# Computed formation energy, density and mean nearest-neighbour distance for crystals of space group Cm

The table below gives formation energy, density and mean nearest-neighbour distance for 10 crystals of space group Cm. All values were obtained from PET-MAD-S 1.6 calculations carried out in UPET. The calculations say nothing about whether all of these crystals can be made, and several of them exist so far only on paper.

| crystal | formation energy (eV/atom) | density (g/cm³) | mean nearest-neighbour distance (Å) |
|---|---|---|---|
| Hf2Pt2SeS7 | -1.03 | 6.6 | 2.447 |
| Al3GaIn4N8 | -0.68 | 5.8 | 1.969 |
| Ga2B3As2N3 | -0.21 | 5.5 | 1.735 |
| Cd3TeSeS | -0.71 | 5.4 | 2.618 |
| In5Sb2P3 | -0.28 | 5.2 | 2.612 |
| Y3Sc2AlN6 | -1.85 | 5.1 | 2.224 |
| Si3Ge2Sn3 | 0.19 | 4.6 | 2.520 |
| SiSn | 0.14 | 4.5 | 2.492 |
| Y2Al3BN6 | -1.30 | 4.0 | 1.831 |
| Al4Ga2AsP5 | -0.64 | 3.2 | 2.373 |

No systematic connection between the formation energy and the density is apparent in these results. The density ranges from 3.2 g/cm³ for Al4Ga2AsP5 to 6.6 g/cm³ for Hf2Pt2SeS7.